Volume per atom and density of crystals that contain thallium

Here are 9 crystals that contain thallium together with their volume per atom and density. These values are calculated, not measured: the method is r2SCAN, and the program is the unnamed code. The mean atomic mass listed here follows from the formula and does not depend on the calculations.

\begin{tabular}{lrrr}
\hline
crystal & mean atomic mass (u) & volume per atom (Å³) & density (g/cm³) \\
\hline
KTlS2O8 (R32) & 36.30 & 14.07 & 4.3 \\
NaTlTe2 (P-4m2) & 120.64 & 39.86 & 5.0 \\
TlBr2 (R-3m) & 121.40 & 32.93 & 6.1 \\
NaTl2AgF6 (Fm-3m) & 65.36 & 16.60 & 6.5 \\
ZnTlCl3 (cubic perovskite) & 75.22 & 23.63 & 5.3 \\
SrTlBr3 (cubic perovskite) & 106.34 & 41.15 & 4.3 \\
YbTl2ClO4 (P4/mmm) & 85.16 & 16.18 & 8.7 \\
TlCl (rock salt) & 119.91 & 33.37 & 6.0 \\
ZnTlBr3 (cubic perovskite) & 101.89 & 28.13 & 6.0 \\
\hline
\end{tabular}

The largest volume per atom in the table belongs to SrTlBr3 (41.15 Å³). The smallest belongs to KTlS2O8 (14.07 Å³). Now compare volume per atom with mean atomic mass. On the whole, the crystals with a larger volume per atom are also the ones whose mean atomic mass is higher. An exception appears with SrTlBr3 and TlBr2. Although SrTlBr3 has the larger volume per atom (41.15 Å³ against 32.93 Å³), its mean atomic mass of 106.34 u is lower than the 121.40 u of TlBr2. The 3 crystals that contain bromine have a mean volume per atom of 34.07 Å³. For the others, the mean is 23.95 Å³.